The table below lists the distance to the site's neighbours and change in volume per atom of 10 point defects in crystals that contain tellurium, all calculated with LDA in CP2K.

| crystal | crystal structure | defect | mean distance to neighbours (Å) | change in volume (%) |
|---|---|---|---|---|
| TiMoTe2S2 | P-6m2 | N-doped, cell of 24 atoms | 2.0202 | −2.1 |
| HgZnTe2 | P3m1 | As-doped, cell of 36 atoms | 2.4396 | −1.8 |
| ZrTeSe | P-6m2 | As-doped, cell of 24 atoms | 2.6050 | 2.5 |
| Zn3CdTe2Se2 | Cmm2 | Ga-doped, cell of 32 atoms | 2.6109 | −0.3 |
| Ga3InTeSe3 | P3m1 | Cd-doped, cell of 32 atoms | 2.7276 | −1.0 |
| ZnTe | P6_422 | Ga-doped, cell of 24 atoms | 2.7613 | 1.4 |
| Bi2Sb2Te5Se | P-1 | Mg-doped, cell of 30 atoms | 2.9422 | −2.2 |
| SnPb2TeSe2 | C2/m | Sb-doped, cell of 30 atoms | 2.9427 | 0.9 |
| In2Te5 | Cmc2_1 | 12.5% Sn | 2.9488 | −0.5 |
| GeTe | R3m | Br-doped, cell of 32 atoms | 3.0273 | −0.7 |

The change in volume per atom ranges from −2.2 % for Mg-doped Bi2Sb2Te5Se up to 2.5 % for As-doped ZrTeSe. There is no clear link between the distance to the site's neighbours and the change in volume per atom among these crystals. Compare Mg-doped Bi2Sb2Te5Se with Sb-doped SnPb2TeSe2. Their distance to the site's neighbours is almost identical, at 2.9422 Å and 2.9427 Å, yet the change in volume per atom is −2.2 % for Mg-doped Bi2Sb2Te5Se and 0.9 % for Sb-doped SnPb2TeSe2.